The table below lists the formation energy and volume per atom of 9 crystals that contain antimony, as calculated with PET-OMAD-S in UPET 0.3.1. The mean atomic mass is not a result of the calculations but follows directly from the chemical formula.

| crystal | mean atomic mass (u) | formation energy (eV/atom) | volume per atom (Å³) |
|---|---|---|---|
| Li2YSbTeSe3 (Pm) | 74 | −1.087 | 23.69 |
| Li2TlSb (Heusler) | 85 | −0.431 | 20.95 |
| Ga6Sb5N (Cm) | 87 | −0.012 | 25.06 |
| AlGa3Sb4 (Cc) | 90 | −0.121 | 28.67 |
| AlGa3In2Sb6 (P31m) | 100 | −0.092 | 30.57 |
| Ga2InSb3 (I-4m2) | 103 | −0.097 | 30.48 |
| GeSb2Te4 (I-4m2) | 118 | −0.007 | 30.56 |
| Ba6BiSbN2 (P-6m2) | 118 | −0.863 | 32.72 |
| Ba4BiSb (P4/mmm) | 147 | −0.826 | 42.19 |

Of the crystals listed, GeSb2Te4 has the highest formation energy (−0.007 eV/atom), while Li2YSbTeSe3 has the lowest formation energy (−1.087 eV/atom). No clear relation between the formation energy and the mean atomic mass can be seen in this table. For the 4 crystals that contain gallium, the formation energy averages −0.081 eV/atom. The remaining crystals average −0.643 eV/atom.